# Results for crystals that contain bromine: mean nearest-neighbour distance and density

The table lists the mean nearest-neighbour distance and density of 16 crystals that contain bromine, calculated with MACE-MPA-0 in MACE. Mean atomic masses were taken from the formulas and did not come from the calculations.

| crystal | structure | mean atomic mass (u) | mean nearest-neighbour distance (Å) | density (g/cm³) |
|---|---|---|---|---|
| Li4BrCl3 | R-3m | 26.8 | 2.62 | 2.4 |
| RbKBrNO8 | I-4m2 | 28.9 | 1.77 | 2.6 |
| Na6IBrO2 | P4/mmm | 37.7 | 2.55 | 3.0 |
| Ba2LiBrO6 | Fm-3m | 45.7 | 2.09 | 5.6 |
| Li2Ag2BrCl3 | Pmm2 | 52.0 | 2.67 | 4.1 |
| KBr | rock salt | 59.5 | 3.35 | 2.6 |
| K2YAgBr6 | Fm-3m | 75.4 | 3.04 | 3.5 |
| BaBrF | P4/nmm | 78.7 | 2.96 | 4.9 |
| Rb6Br5Cl | C2/m | 79.0 | 3.57 | 3.6 |
| NdBrO | Cmme | 80.0 | 2.67 | 6.4 |
| Y2AsBr3 | P4/mmm | 82.1 | 2.82 | 4.3 |
| Ag3IBr2 | P-3m1 | 101.7 | 2.96 | 6.4 |
| Cs2Ge2I3Br3 | Pmmm | 103.1 | 3.12 | 4.3 |
| HfBr2 | fluorite | 112.8 | 2.87 | 7.8 |
| CsTlBr3 | Fm-3m | 115.4 | 3.12 | 4.6 |
| Tl2BrCl | P4/mmm | 131.0 | 3.43 | 6.9 |

As a tendency, the mean atomic mass was higher for crystals with a larger mean nearest-neighbour distance. KBr was an exception when compared with HfBr2. Its mean nearest-neighbour distance was larger, 3.35 Å against 2.87 Å, and yet its mean atomic mass was lower, 59.5 u against 112.8 u. A further case was recorded for K2YAgBr6 and Y2AsBr3: although the mean nearest-neighbour distance of K2YAgBr6 (3.04 Å) was larger than that of Y2AsBr3 (2.82 Å), the mean atomic mass of K2YAgBr6 (75.4 u) was lower than that of Y2AsBr3 (82.1 u).

Some of these crystals exist only on paper, and calculations of this kind did not establish whether all of them can be made.